### Maximum atomic spin moment and maximum gap near the Fermi level of oxygen-doped crystals

Here we collect the maximum atomic spin moment and maximum gap near the Fermi level of 7 oxygen-doped crystals. Every value was calculated with HSE06@PBE, using GPAW 26.7.0. All calculations start from crystal structures relaxed with PBE.

```json
[
  {"crystal": "Ca3PbF8", "crystal structure": "Pm-3m", "defect": "O-doped, cell of 24 atoms", "max. spin moment of an atom (μB)": 0.284, "max. gap near the Fermi level (eV)": 4.1},
  {"crystal": "NaBiF4", "crystal structure": "R-3m", "defect": "O-doped, cell of 24 atoms", "max. spin moment of an atom (μB)": 0.337, "max. gap near the Fermi level (eV)": 3.0},
  {"crystal": "InBF4", "crystal structure": "Pnma", "defect": "O-doped, cell of 24 atoms", "max. spin moment of an atom (μB)": 0.276, "max. gap near the Fermi level (eV)": 2.7},
  {"crystal": "Si5GeN8", "crystal structure": "Pm", "defect": "O-doped, cell of 28 atoms", "max. spin moment of an atom (μB)": 0.223, "max. gap near the Fermi level (eV)": 2.5},
  {"crystal": "Si2GeN4", "crystal structure": "I-42d", "defect": "O-doped, cell of 28 atoms", "max. spin moment of an atom (μB)": 0.218, "max. gap near the Fermi level (eV)": 1.7},
  {"crystal": "B4PN3", "crystal structure": "Cm", "defect": "O-doped, cell of 32 atoms", "max. spin moment of an atom (μB)": 0.136, "max. gap near the Fermi level (eV)": 1.1},
  {"crystal": "MgSiN2", "crystal structure": "R3m", "defect": "O-doped, cell of 28 atoms", "max. spin moment of an atom (μB)": 0.196, "max. gap near the Fermi level (eV)": 1.1}
]
```

If you sort the crystals by maximum atomic spin moment, the maximum gap near the Fermi level generally climbs along with it, if not at every single step. Not all crystals follow this pattern. The maximum atomic spin moment is larger for O-doped NaBiF4 (0.337 μB) than for O-doped Ca3PbF8 (0.284 μB), whereas the maximum gap near the Fermi level of O-doped NaBiF4 (3.0 eV) is smaller than that of O-doped Ca3PbF8 (4.1 eV). If we split the table, the 3 crystals that contain fluorine come to a mean maximum gap near the Fermi level of 3.3 eV, against 1.6 eV for all others.